Elastic constant C13, transverse speed of sound and density of states near the Fermi level for crystals that contain phosphorus

The elastic constant C13, transverse speed of sound and density of states near the Fermi level of 9 crystals that contain phosphorus in this table come from r2SCAN calculations in the unnamed code.

| crystal | C13 (GPa) | transverse speed of sound (km/s) | DOS within 0.2 eV of the Fermi level (states/eV per atom) |
|---|---|---|---|
| Mo2SiP (P-6m2) | 173.4 | 4.25 | 0.44 |
| Mo2AsP (P-6m2) | 150.5 | 4.01 | 0.41 |
| Ta2NbP3 (P-3m1) | 142.1 | 3.14 | 0.59 |
| Nb2AsP (P-6m2) | 138.4 | 3.95 | 0.20 |
| ZrNiP2 (P4/nmm) | 114.9 | 3.71 | 0.36 |
| Al3PN2 (P3m1) | 78.4 | 5.04 | 0.08 |
| In2AsP (P-4m2) | 49.3 | 2.48 | 0.37 |
| In3BAs2P2 (R3m) | 41.4 | 2.49 | 0.02 |
| ZnSnPF (P4/mmm) | 40.9 | 2.07 | 0.36 |

Of all crystals here, Ta2NbP3 has the highest density of states near the Fermi level and In3BAs2P2 the lowest. Where the elastic constant C13 is higher, the density of states near the Fermi level is usually higher too. The trend fails for Nb2AsP against In2AsP. Elastic constant C13: 138.4 GPa and 49.3 GPa. Density of states near the Fermi level: 0.20 states/eV per atom and 0.37 states/eV per atom. So Nb2AsP has the higher elastic constant C13, yet its density of states near the Fermi level is lower. Al3PN2 is also an exception. Its elastic constant C13 is higher than that of ZnSnPF (78.4 GPa against 40.9 GPa), yet its density of states near the Fermi level is lower (0.08 states/eV per atom against 0.36 states/eV per atom).